# Calculated mean nearest-neighbour distance, degree of spin polarisation near the Fermi level and maximum atomic spin moment of crystals of space group Fm-3m that contain molybdenum

The table lists the mean nearest-neighbour distance, degree of spin polarisation near the Fermi level and maximum atomic spin moment of 9 crystals of space group Fm-3m that contain molybdenum, calculated with PBE in VASP.

| crystal | mean nearest-neighbour distance (Å) | degree of spin polarisation (%) | max. spin moment of an atom (μB) |
|---|---|---|---|
| Cs2MoCl6 | 2.6996 | 100 | 1.654 |
| Ag3Mo | 2.8199 | 60 | 0.757 |
| CrMoS6 | 2.2691 | 22 | 1.379 |
| Rb2MoCl6 | 2.6690 | 100 | 1.658 |
| CrMoSe6 | 2.4153 | 25 | 2.009 |
| Ba2FeMoO6 | 2.1624 | 100 | 3.711 |
| Ba2CoMoO6 | 2.1535 | 100 | 2.604 |
| Ti3Mo | 2.7801 | 12 | 0.839 |
| CrMoTe6 | 2.6305 | 16 | 2.642 |

A larger mean nearest-neighbour distance mostly goes with a smaller maximum atomic spin moment. Rb2MoCl6 departs from this trend: its mean nearest-neighbour distance of 2.6690 Å exceeds the 2.2691 Å of CrMoS6, yet its maximum atomic spin moment of 1.658 μB is larger than the 1.379 μB of CrMoS6.